### Gallium-doped crystals: distance to the site's neighbours, substitution energy and change in volume per atom

The following table gives calculated distance to the site's neighbours, substitution energy and change in volume per atom for 9 gallium-doped crystals. The calculations used PET-OMAD-S and were carried out with UPET 0.3.1.

```
crystal    crystal structure                                                                 defect  mean distance to neighbours (Å)  substitution energy (eV)  change in volume (%)
Zr4AlCdC2              P-6m2  Ga-doped, −0.75% biaxial strain in the (0001) plane, cell of 32 atoms                            3.150                      -0.3                 -0.29
Ti4AlAsC2              P-6m2                                             Ga-doped, cell of 32 atoms                            2.969                      -0.3                 -0.25
Ti2SiGe                 P2/m    Ga-doped, +1.5% biaxial strain in the (001) plane, cell of 24 atoms                            2.792                       0.0                 -0.18
Al5Mo                 P6_322                                             Ga-doped, cell of 36 atoms                            2.786                       0.4                  0.06
Cd3Se2S                P-3m1                                             Ga-doped, cell of 24 atoms                            2.700                       0.1                 -1.10
V6OsGe                  Pm-3                                             Ga-doped, cell of 32 atoms                            2.659                       0.6                  0.12
HgS                   P6_3mc                                             Ga-doped, cell of 36 atoms                            2.326                      -1.1                 -0.97
ReB2                P6_3/mmc                                             Ga-doped, cell of 24 atoms                            2.017                       3.4                  4.51
Ge3Sn3N8                  Pm                                             Ga-doped, cell of 28 atoms                            1.900                      -0.6                 -1.68
```

The change in volume per atom ranges from -1.68 % for Ga-doped Ge3Sn3N8 to 4.51 % for Ga-doped ReB2. The substitution energy and the change in volume per atom broadly increase together: where the substitution energy is higher, the change in volume per atom is usually larger. Ga-doped Cd3Se2S and Ga-doped Ti4AlAsC2 run against the tendency: with a substitution energy of 0.1 eV against -0.3 eV, Ga-doped Cd3Se2S has the higher substitution energy, whereas its change in volume per atom, -1.10 % against -0.25 %, is smaller. All defects in this set are neutral. Their energies refer to exchange of atoms with the pure elements.